The following 14 crystals that contain oxygen were calculated with LDA in SIESTA 5.4.2. The table gives their band gap and formation energy.

\begin{tabular}{lrrr}
\hline
crystal & structure & band gap (eV) & formation energy (eV/atom) \\
\hline
SiS2O6 & P2\_1/c & 5.101 & -1.85 \\
MgO & rock salt & 4.815 & -3.15 \\
HfSi2GeO8 & P3m1 & 4.048 & -2.73 \\
Mg4SiGeO8 & P3m1 & 3.920 & -2.88 \\
SrCaO2 & Pnma & 3.122 & -3.28 \\
Li2H2SO & Pm & 3.095 & -1.34 \\
SnSiO4 & I4\_1md & 2.226 & -2.47 \\
KTaO3 & cubic perovskite & 2.000 & -3.17 \\
CaSnO2 & P4mm & 1.392 & -2.32 \\
Ag8S3O & F-43m & 1.259 & 0.10 \\
Sr2TiPbO6 & P4/mmm & 0.506 & -2.86 \\
NbPbO3 & cubic perovskite & 0.000 & -2.43 \\
ReW3O12 & I4mm & 0.000 & -2.38 \\
Ti2O3 & R-3c & 0.000 & -3.44 \\
\hline
\end{tabular}

No consistent trend links the formation energy to the band gap across these crystals. Of the crystals in the table, Ag8S3O has the highest formation energy, at 0.10 eV/atom, and Ti2O3 has the lowest formation energy, at -3.44 eV/atom. The formation energy is almost equal for SnSiO4 and NbPbO3, at -2.47 eV/atom and -2.43 eV/atom. Their band gap differs clearly, with 2.226 eV against 0.000 eV.